**Formation energy and mean nearest-neighbour distance for crystals that contain nickel**

Each of the 15 crystals that contain nickel below appears with its formation energy and mean nearest-neighbour distance, computed with PET-OMat-S in UPET 0.3.1.

| crystal | formation energy (eV/atom) | mean nearest-neighbour distance (Å) |
|---|---|---|
| La2NiSi3 (P-6m2) | −0.7079 | 2.636 |
| Fe3CoNi5Pt3 (Pmm2) | −0.1689 | 2.588 |
| MnFe2Ni5Pt2 (P4mm) | −0.0639 | 2.532 |
| NiPd (P-3m1) | 0.0789 | 2.531 |
| Al4Ni3Pd (P4/mmm) | −0.7030 | 2.525 |
| FeNi6Pt (P4/mmm) | −0.0742 | 2.497 |
| NiCu (P4/nmm) | 0.0150 | 2.483 |
| Mn5Co4Ni (P4/mmm) | −0.0615 | 2.478 |
| Fe5Ni2 (C2/m) | 0.0438 | 2.467 |
| NiPd2PtSi2Ge2 (Pm) | −0.4612 | 2.436 |
| Ni5Pt3Si2Ge2 (P3m1) | −0.3918 | 2.387 |
| CoNiAsP (Pmm2) | −0.3483 | 2.339 |
| Fe2CoNiB2 (Fmm2) | −0.2605 | 2.130 |
| CoNiB (Aem2) | −0.2484 | 2.120 |
| NiW2B2 (Immm) | −0.4254 | 2.094 |

For formation energy, the extremes are NiPd with 0.0789 eV/atom and La2NiSi3 with −0.7079 eV/atom. The mean nearest-neighbour distance and the formation energy show no clear relation in this table.